## Minimum direct gaps for a set of crystals of space group I-4m2

We calculated the minimum direct gaps of 7 crystals of space group I-4m2 with LDA, using Quantum ESPRESSO, and collected the results in the table below. The mean atomic mass is not a calculated result. It follows directly from the formula.

| crystal | mean atomic mass (u) | minimum direct gap (eV) |
|---|---|---|
| Al2InSb3 | 89 | 0.8 |
| Al2InAs3 | 66 | 1.0 |
| Ga5SbAs2P2 | 68 | 0.5 |
| Mg2CdHg2Se5 | 96 | 0.3 |
| Si2CO2 | 20 | 2.7 |
| B3AsP2 | 28 | 1.0 |
| Al2InP3 | 44 | 1.6 |

The minimum direct gap is largest for Si2CO2 (2.7 eV) and smallest for Mg2CdHg2Se5 (0.3 eV). The minimum direct gap and the mean atomic mass mostly move in opposite directions here. A crystal with a larger minimum direct gap usually has a lower mean atomic mass. The trend does not hold for Al2InSb3 and Ga5SbAs2P2. The minimum direct gap is 0.8 eV for Al2InSb3 and 0.5 eV for Ga5SbAs2P2, while the mean atomic mass is 89 u for Al2InSb3, which is higher than the 68 u of Ga5SbAs2P2. Going down the group in the series Al2InP3 1.6 eV, Al2InAs3 1.0 eV, Al2InSb3 0.8 eV, the minimum direct gap decreases at every step.